The mean nearest-neighbour distance and longitudinal speed of sound shown here for 16 crystals of space group P4/mmm were not measured but calculated, with SevenNet-0 as implemented in SevenNet 0.13.0. The mean atomic mass required no calculation of the crystal and was obtained from the formula alone.

```
crystal      mean nearest-neighbour distance (Å)  longitudinal speed of sound (km/s)  mean atomic mass (u)
Ca2SO                                     2.6715                                 6.8                 32.05
TiSnSO2                                   2.2224                                 6.3                 46.13
Al4Ni3Ru                                  2.5279                                 6.0                 48.13
LaLuGa2O6                                 2.0750                                 5.6                 54.93
Ba2ZrNbO6                                 2.2584                                 6.4                 55.48
CaMgSe2                                   2.8686                                 5.1                 55.58
CdCo2Si                                   2.4488                                 5.6                 64.59
ZrNbPb2O6                                 2.2291                                 5.5                 69.45
CaHf2PbO6                                 2.2223                                 5.8                 70.03
ZrHfB2                                    2.4367                                 5.6                 72.83
YVRu2                                     2.6875                                 5.0                 85.50
MgZnTe2                                   2.9409                                 4.0                 86.22
WSiGe                                     2.6701                                 4.7                 94.85
Y2CoSn8                                   2.9915                                 3.2                107.86
Ti2Ta2NbIr5                               2.7664                                 4.4                151.16
PbBi                                      3.4915                                 2.2                208.09
```

In most cases, a higher longitudinal speed of sound was accompanied by a lower mean atomic mass. An exception to this tendency was CaHf2PbO6: its longitudinal speed of sound was higher than that of CaMgSe2 (5.8 km/s against 5.1 km/s), yet its mean atomic mass was higher (70.03 u against 55.58 u).